## The density and c-axis lattice thermal conductivity at 300 K of crystals that contain beryllium

The table below holds the density and c-axis lattice thermal conductivity at 300 K of 7 crystals that contain beryllium. All values were calculated with PET-OMat-S in UPET.

```
crystal          density (g/cm³)  c-axis lattice thermal conductivity at 300 K (W/(m K))
K4BeAs2 (R-3m)               2.1                                                       1
BeO (wurtzite)               2.9                                                     296
LiBePS4 (I-4)                2.1                                                       7
ZnBeS2 (P6_3mc)              3.3                                                      18
K4BeP2 (R-3m)                1.6                                                       1
BeTe (wurtzite)              5.0                                                      58
CaBe2P2 (P-3m1)              2.5                                                      16
```

The density and the c-axis lattice thermal conductivity at 300 K tend to increase together across the table. The tendency does not hold for ZnBeS2 and BeO: the density of ZnBeS2 is higher (3.3 g/cm³ against 2.9 g/cm³), but its c-axis lattice thermal conductivity at 300 K, 18 W/(m K), is lower than that of BeO, 296 W/(m K). A mean density of 2.1 g/cm³ holds for the 3 crystals that contain phosphorus, and one of 3.3 g/cm³ for the others.